Calculated change in volume per atom, substitution energy and distance to the site's neighbours of point defects in crystals that contain selenium

Calculations with PET-OMat-S in UPET supplied the change in volume per atom, substitution energy and distance to the site's neighbours shown below for 8 point defects in crystals that contain selenium.

| crystal | crystal structure | defect | change in volume (%) | substitution energy (eV) | mean distance to neighbours (Å) |
|---|---|---|---|---|---|
| Zn3Cd3SeS5 | Cm | Li-doped, cell of 24 atoms | 0.51 | -0.29 | 2.51 |
| Se | P3_121 | As-doped, cell of 27 atoms | -3.60 | 0.22 | 2.51 |
| MgZnSe2 | P3m1 | I-doped, cell of 36 atoms | 2.16 | 1.45 | 2.95 |
| ZnCdSeS | Pmm2 | Al-doped, cell of 32 atoms | -1.19 | -0.26 | 2.38 |
| ZnCdSe2 | P3m1 | Bi-doped, cell of 32 atoms | 1.93 | 2.61 | 2.77 |
| LaSe | rock salt | P-doped, cell of 32 atoms | -0.16 | 0.44 | 2.95 |
| CuSe2 | Pa-3 | Co-doped, cell of 24 atoms | -1.69 | -0.72 | 2.42 |
| GaCuSe2 | I-42d | Mg-doped, −1.6% biaxial strain in the (001) plane, cell of 32 atoms | 1.47 | -0.97 | 2.54 |

Crystals with a larger distance to the site's neighbours tend to have a larger change in volume per atom as well, although the relation is not strict. Compared with Al-doped ZnCdSeS, As-doped Se has the larger distance to the site's neighbours (2.51 Å against 2.38 Å) and yet the smaller change in volume per atom (-3.60 % against -1.19 %). Another exception concerns P-doped LaSe and Mg-doped GaCuSe2. Of the two, P-doped LaSe has the larger distance to the site's neighbours, 2.95 Å as opposed to 2.54 Å, whereas its change in volume per atom is smaller: -0.16 % for P-doped LaSe and 1.47 % for Mg-doped GaCuSe2. The defects considered carry no charge, and their energies assume atoms are exchanged with the pure elements.